# A table of elastic constant C33, Poisson's ratio, Young's modulus and elastic constant C12 for crystals that contain cadmium

The table below lists the elastic constant C33, Poisson's ratio, Young's modulus and elastic constant C12 of 9 crystals that contain cadmium, all calculated with PET-OMat-S in UPET.

```
crystal      structure  C33 (GPa)  Poisson's ratio  Young's modulus (GPa)  C12 (GPa)
MgCdO2          P4/mmm     206.86           0.2963                  164.0         77
Be3CdSeS3          R3m     180.73           0.2633                  100.2         36
CdFe6Si           R-3m     165.59           0.1787                   99.2          6
Be4CdTe5         I-4m2      84.23           0.2506                   75.2         18
CdCo3O4           P3m1     177.59           0.4038                   65.3         98
CdPb4Se5        I4/mmm     100.88           0.2769                   55.7         41
Cd2GePbAs4         I-4      61.04           0.3099                   51.0         37
MgZn3Cd3Se7        R3m      89.11           0.3225                   51.0         34
Mg4CdSe3S2       I-4m2      58.59           0.3433                   45.2         29
```

In most cases, a crystal whose Young's modulus is higher also has a higher elastic constant C33. Compare Be4CdTe5 with CdPb4Se5. Although Be4CdTe5 has the higher Young's modulus of the two (75.2 GPa and 55.7 GPa), its elastic constant C33 of 84.23 GPa is lower than the 100.88 GPa of CdPb4Se5.